### Table of mean nearest-neighbour distance and density of states near the Fermi level for films with (001) faces that contain germanium

We calculated the mean nearest-neighbour distance and density of states near the Fermi level of 9 films with (001) faces that contain germanium with PBE, using GPAW 26.7.0, and the results are given below.

```
crystal,crystal structure,film,mean nearest-neighbour distance (Å),DOS within 0.2 eV of the Fermi level (states/eV per atom)
NiIrRu2Ge2(001),P-4m2,18.7 Å,2.498,1.425
Mo3Ge4As2(001),–,"12 Å, As at the surface",2.711,0.799
MoGe2(001),–,"12 Å, Ge at the surface",2.683,0.656
Ta3Si3GeSn2(001),–,"13 Å, Sn at the surface",2.651,0.628
PdGe(001),–,"10 Å, Ge at the surface",2.518,0.519
NiPd2IrGe2(001),P-4m2,19.3 Å,2.483,0.464
Ge3Sn4(001),C2/m,12.3 Å,2.874,0.436
Ni3Si2Ge(001),–,"8 Å, Ge at the surface",2.297,0.381
Zr2Si3Ge(001),C2/m,14.9 Å,2.574,0.242
```

Ge3Sn4(001) had the largest mean nearest-neighbour distance, 2.874 Å, and Ni3Si2Ge(001) the smallest, 2.297 Å. We saw no clear link between the mean nearest-neighbour distance and the density of states near the Fermi level of these crystals. Although NiIrRu2Ge2(001) and NiPd2IrGe2(001) were nearly equal in mean nearest-neighbour distance (2.498 Å, 2.483 Å), the density of states near the Fermi level was 1.425 states/eV per atom for NiIrRu2Ge2(001) and 0.464 states/eV per atom for NiPd2IrGe2(001).